What follows is a table of effective electron mass, volume per atom and minimum direct gap for 9 crystals of three elements, computed with r2SCAN in VASP 6.6.1.

```json
[
  {"crystal": "AlCuTe2 (I-42d)", "electron mass (mₑ)": 0.1, "volume per atom (Å³)": 27.384, "minimum direct gap (eV)": 1.7},
  {"crystal": "CdSnO3 (Cm)", "electron mass (mₑ)": 0.2, "volume per atom (Å³)": 12.560, "minimum direct gap (eV)": 0.7},
  {"crystal": "Li2SnTe3 (Imm2)", "electron mass (mₑ)": 0.3, "volume per atom (Å³)": 32.634, "minimum direct gap (eV)": 0.8},
  {"crystal": "MgSn2O5 (Cmcm)", "electron mass (mₑ)": 0.3, "volume per atom (Å³)": 13.015, "minimum direct gap (eV)": 2.7},
  {"crystal": "Sr2SnS4 (Ama2)", "electron mass (mₑ)": 0.5, "volume per atom (Å³)": 27.341, "minimum direct gap (eV)": 3.1},
  {"crystal": "TeSeO4 (Ima2)", "electron mass (mₑ)": 0.5, "volume per atom (Å³)": 15.622, "minimum direct gap (eV)": 3.5},
  {"crystal": "SiGeO4 (C222_1)", "electron mass (mₑ)": 0.5, "volume per atom (Å³)": 14.335, "minimum direct gap (eV)": 5.1},
  {"crystal": "Si3CO8 (P3)", "electron mass (mₑ)": 0.6, "volume per atom (Å³)": 13.168, "minimum direct gap (eV)": 6.4},
  {"crystal": "TiSiO4 (P2_1/c)", "electron mass (mₑ)": 1.6, "volume per atom (Å³)": 9.057, "minimum direct gap (eV)": 1.9}
]
```

The effective electron mass and the minimum direct gap mostly move together in this table, with a larger effective electron mass usually meaning a larger minimum direct gap. Compare TiSiO4 with TeSeO4: the effective electron mass is 1.6 mₑ for TiSiO4 and 0.5 mₑ for TeSeO4, so TiSiO4 has the larger effective electron mass. Even so, its minimum direct gap of 1.9 eV is smaller than the 3.5 eV of TeSeO4. The 3 crystals that contain silicon have a mean minimum direct gap of 4.5 eV, the others one of 2.1 eV. Si3CO8 has the largest minimum direct gap in the table, at 6.4 eV. The smallest minimum direct gap belongs to CdSnO3, at 0.7 eV.